For 12 crystals that contain iridium, we calculate the densities of states near the Fermi level with PBE, running the calculations in CP2K, and collect the results in the table below. The atomic positions and cell shapes are relaxed beforehand with PBEsol. One column, the mean atomic mass, stands apart: the formula determines it, not the calculations.

\begin{tabular}{lrrr}
\hline
crystal & structure & DOS within 0.2 eV of the Fermi level (states/eV per atom) & mean atomic mass (u) \\
\hline
Pd3Ir2 & Immm & 1.34 & 141 \\
PtIr & R-3m & 1.33 & 194 \\
ZrTiIr4 & F-43m & 1.08 & 151 \\
NiIr7 & C2/m & 1.07 & 176 \\
Ir3Ru4Re & P3m1 & 0.74 & 146 \\
AgIrW2 & Pmm2 & 0.65 & 167 \\
Al6CoIr3 & P3m1 & 0.58 & 80 \\
TiIrSi2 & P2\_1/m & 0.53 & 74 \\
Co2IrRuSi4 & Pm & 0.37 & 65 \\
CoNiIrSi6 & I4mm & 0.28 & 53 \\
Ni2PtIrSi2Ge2 & Pm & 0.26 & 88 \\
AlIr2Si2 & P-3m1 & 0.20 & 94 \\
\hline
\end{tabular}

Pd3Ir2 has the highest density of states near the Fermi level in the table, 1.34 states/eV per atom, while AlIr2Si2 has the lowest, 0.20 states/eV per atom. Crystals with a higher mean atomic mass mostly have a higher density of states near the Fermi level as well. The trend does not hold for NiIr7 and Pd3Ir2. The mean atomic mass of NiIr7 (176 u) exceeds that of Pd3Ir2 (141 u), while the density of states near the Fermi level of NiIr7 (1.07 states/eV per atom) is lower than the 1.34 states/eV per atom of Pd3Ir2. The 5 crystals that contain silicon have a mean density of states near the Fermi level of 0.33 states/eV per atom, while the others average 0.97 states/eV per atom.